This table holds calculated maximum zone-centre phonon frequency without LO shift, bulk modulus, shear modulus and elastic constant C44 for 9 crystals of space group P3m1. The calculations used Stillinger-Weber and were run in LAMMPS.

\begin{tabular}{lrrrr}
\hline
crystal & max. phonon at Γ, no LO shift (cm⁻¹) & bulk modulus (GPa) & shear modulus (GPa) & C44 (GPa) \\
\hline
Cd4HgTe5 & 204 & 42.6 & 18.72 & 16.92 \\
CdHg2Te2Se & 204 & 45.1 & 17.44 & 15.69 \\
Zn5HgTe5Se & 300 & 53.1 & 20.15 & 19.94 \\
Zn3Cd2HgSe6 & 323 & 59.9 & 27.33 & 21.65 \\
Hg6TeSe4S & 331 & 51.1 & 17.71 & 16.66 \\
Zn2Cd4TeS5 & 437 & 73.1 & 38.47 & 32.81 \\
Zn3CdTeS3 & 444 & 92.8 & 38.30 & 30.30 \\
Zn4Hg4SeS7 & 448 & 80.7 & 28.58 & 24.88 \\
Zn5CdSeS5 & 461 & 81.0 & 31.74 & 27.95 \\
\hline
\end{tabular}

There is no exception here. The shear modulus rises strictly with the elastic constant C44. For Zn2Cd4TeS5 the shear modulus is 38.47 GPa, the highest value here. For CdHg2Te2Se it is 17.44 GPa, the lowest value. Averaged over the 6 crystals that contain mercury, the shear modulus is 21.66 GPa. Over the remaining crystals it is 36.17 GPa.

Not all of these crystals are known to be makeable. The calculations do not settle this, and some exist only on paper.